For 12 crystals of space group R-3 that contain oxygen, the table gives the band gap, volume per atom and effective electron mass as calculated with r2SCAN in the unnamed plane-wave code. The mean atomic mass follows from the formula and is not a calculated result.

| crystal | band gap (eV) | volume per atom (Å³) | mean atomic mass (u) | electron mass (mₑ) |
|---|---|---|---|---|
| MgSnO3 | 3.535 | 11.286 | 38 | 0.319 |
| Lu2CdSiO6 | 3.807 | 11.492 | 59 | 0.402 |
| TaNbH2O6 | 2.547 | 8.923 | 37 | 0.572 |
| Sr2ScBiO6 | 2.714 | 13.836 | 53 | 0.626 |
| Li2TaSbO6 | 3.783 | 10.461 | 41 | 0.653 |
| ZrMoH2O6 | 1.842 | 9.087 | 29 | 0.679 |
| Li2TaVO6 | 1.721 | 9.817 | 34 | 0.683 |
| MgSnB2O6 | 4.681 | 9.586 | 26 | 0.684 |
| La2TiInO6 | 0.642 | 13.218 | 54 | 1.800 |
| Y2ZnNiO6 | 1.619 | 10.691 | 40 | 2.284 |
| SnPb3O6 | 1.140 | 14.408 | 84 | 2.382 |
| CaTiO3 | 4.148 | 12.100 | 27 | 2.823 |

The volume per atom is largest for SnPb3O6 (14.408 Å³) and smallest for TaNbH2O6 (8.923 Å³). The crystals with a higher mean atomic mass mostly also have a larger volume per atom. Li2TaSbO6 runs against this tendency: its mean atomic mass is higher than that of CaTiO3 (41 u vs. 27 u), but its volume per atom is smaller (10.461 Å³ vs. 12.100 Å³). Likewise, Lu2CdSiO6 has a higher mean atomic mass than Sr2ScBiO6 (59 u vs. 53 u) but a smaller volume per atom (11.492 Å³ vs. 13.836 Å³). The mean volume per atom is 9.734 Å³ for the 3 crystals that contain tantalum and 11.745 Å³ for the others.